Minimum direct gap and lattice parameter a for a set of crystals of space group Fm-3m

Each row of the table is one of 12 crystals of space group Fm-3m, and the columns give its minimum direct gap and lattice parameter a. The numbers were calculated in VASP with r2SCAN+rVV10.

| crystal | minimum direct gap (eV) | a (Å) |
|---|---|---|
| Cs2TeCl6 | 3.00 | 10.37 |
| Ba2TiSnO6 | 3.46 | 8.11 |
| NaHf2BiO6 | 1.42 | 8.13 |
| TiSnPb2O6 | 3.09 | 7.98 |
| Cs2SeCl6 | 2.92 | 10.20 |
| KHf2BiO6 | 1.39 | 8.17 |
| K2NaRhF6 | 2.62 | 8.27 |
| NaTl2RhF6 | 2.37 | 8.41 |
| Rb2TeBr6 | 2.34 | 10.71 |
| Rb2SnBr6 | 1.54 | 10.59 |
| LiHf2BiO6 | 1.43 | 8.11 |
| BaSrTi2O6 | 2.23 | 7.89 |

Ba2TiSnO6 has the largest minimum direct gap in the table, at 3.46 eV. The smallest minimum direct gap belongs to KHf2BiO6, at 1.39 eV. Within this set, there is no clear link between lattice parameter a and minimum direct gap. Moving one element down a group of the periodic table while keeping the rest fixed gives LiHf2BiO6 1.43 eV, NaHf2BiO6 1.42 eV, KHf2BiO6 1.39 eV. The minimum direct gap drops at every step.